Outward shift of the neighbours and defect formation energy across cobalt vacancies

The table lists outward shift of the neighbours and defect formation energy for 9 cobalt vacancies. All values were calculated with PET-OMat-S in UPET.

```
crystal     crystal structure                                                      defect  mean outward shift of neighbours (Å)  defect formation energy (eV)
Al3FeCo4                Im-3m                                Co vacancy, cell of 31 atoms                                  -0.1                           1.4
MnGaCo2               Heusler                                Co vacancy, cell of 31 atoms                                  -0.1                           1.2
FeCoNi                   I4mm                                Co vacancy, cell of 26 atoms                                   0.0                           1.6
Co5Ni4                 I4/mmm        Co vacancy (next to 8 Co and 4 Ni), cell of 26 atoms                                   0.0                           1.7
Co5Pd                      Cm                  Co vacancy (site 4 of 5), cell of 35 atoms                                   0.0                           1.8
Al2CoIr                P4/mmm                                Co vacancy, cell of 31 atoms                                  -0.1                           1.2
FeCo2Pt                  Pmmm                                Co vacancy, cell of 31 atoms                                   0.0                           1.7
CaZrCo4Si4               C2/m                  Co vacancy (site 1 of 2), cell of 29 atoms                                  -0.2                           1.8
Co2SiGe                  P2_1  Co vacancy (next to 6 Co, 3 Ge and 4 Si), cell of 31 atoms                                   0.0                           1.1
```

No clear trend links the outward shift of the neighbours to the defect formation energy here. The defects carry no charge. The energies assume atoms are exchanged with the pure elements.